Calculated mean nearest-neighbour distance and surface energy for films that contain aluminium

The table below lists mean nearest-neighbour distance and surface energy for 16 films that contain aluminium, calculated with MACE-MPA-0 in MACE.

```
crystal,crystal structure,film,mean nearest-neighbour distance (Å),surface energy (J/m²)
AlNi3(311),Cu3Au type,6.4 Å,2.43,2.56
ScAlO3(11-20),R3c,10.2 Å,1.90,1.42
AlIn2As2P(11-20),P3m1,8.4 Å,2.51,0.51
AlP(110),zinc blende,3.9 Å,2.31,0.75
Al2Cu(001),P2/m,13.1 Å,2.62,0.87
MnAlPt(11-20),P6_3/mmc,6.4 Å,2.57,1.48
SrAl4(100),I4/mmm,4.5 Å,2.79,0.85
AlSb(11-20),wurtzite,8.7 Å,2.66,0.47
AlCu(010),P2_1/m,4.1 Å,2.48,1.29
Al2CoAg(110),P4mm,6.8 Å,2.49,1.02
Hf3AlN(110),Cmcm,12.6 Å,2.31,2.04
AlIn2As3(100),I-4m2,8.5 Å,2.56,0.48
TiAl(11-20),WC type,5.7 Å,2.73,1.54
AlAs(110),zinc blende,6.1 Å,2.44,0.65
Al2O3(001),C2/m,5.5 Å,1.76,0.88
AlAu2(001),I4/mmm,4.4 Å,2.79,0.95
```

The mean nearest-neighbour distance does not follow the surface energy in any evident way here. The mean surface energy is 0.55 J/m² among the 3 crystals that contain arsenic and 1.24 J/m² among the remainder. Among these crystals the surface energy is highest for AlNi3(311) (2.56 J/m²) and lowest for AlSb(11-20) (0.47 J/m²). A nearly equal surface energy (0.87 J/m² for Al2Cu(001), 0.88 J/m² for Al2O3(001)) does not bring an equal mean nearest-neighbour distance here: the values are 2.62 Å and 1.76 Å.